This table collects calculated density, bulk modulus, formation energy and mean nearest-neighbour distance for 7 crystals of space group Imm2, obtained with PET-MAD-S 1.6 in UPET 0.3.1.

| crystal | density (g/cm³) | bulk modulus (GPa) | formation energy (eV/atom) | mean nearest-neighbour distance (Å) |
|---|---|---|---|---|
| HfTaW2Mo2 | 14.60 | 197.93 | -0.087 | 2.782 |
| Ga2InSb3 | 5.56 | 45.26 | -0.227 | 2.682 |
| GaIn4Sb5 | 5.60 | 43.62 | -0.230 | 2.761 |
| In5SbP4 | 4.98 | 59.20 | -0.320 | 2.582 |
| WSnTe2S2 | 6.13 | 30.13 | -0.382 | 2.565 |
| SrLaBi | 6.72 | 38.81 | -0.835 | 3.371 |
| Mg3Te2Se | 3.63 | 39.14 | -1.201 | 2.660 |

As a tendency, the formation energy increases with the bulk modulus, so crystals with a higher bulk modulus mostly show a higher formation energy. An exception is Mg3Te2Se, whose bulk modulus of 39.14 GPa is higher than that of WSnTe2S2 (30.13 GPa), while its formation energy, -1.201 eV/atom, is lower than that of WSnTe2S2, -0.382 eV/atom. Among these crystals, the bulk modulus is highest for HfTaW2Mo2 (197.93 GPa) and lowest for WSnTe2S2 (30.13 GPa).